The band gap, density and volume per atom of 12 crystals of space group P2_1/m that contain phosphorus were calculated with the unnamed code at the PBEsol level and are collected in the table. PBEsol usually gives band gaps below the measured values.

| crystal | band gap (eV) | density (g/cm³) | volume per atom (Å³) |
|---|---|---|---|
| Sr2ZnBiP | 0.236 | 5.330 | 29.943 |
| YP5 | 0.000 | 3.455 | 19.528 |
| SbPO4 | 3.614 | 4.415 | 13.586 |
| Th2P2SeS | 0.000 | 8.175 | 21.567 |
| Ge3P2N2 | 0.164 | 4.369 | 16.716 |
| Mn2CoNiP2 | 0.000 | 7.370 | 10.869 |
| Ti3P2N2 | 0.000 | 3.719 | 14.897 |
| Ga2AsP | 0.346 | 4.727 | 21.544 |
| GeSn2P4 | 0.000 | 3.856 | 26.698 |
| Si3P2N2 | 0.000 | 2.896 | 14.272 |
| Al2AsP | 0.347 | 2.974 | 22.312 |
| CsPH2O4 | 5.287 | 3.298 | 14.468 |

In this table there is no clear relation between band gap and density.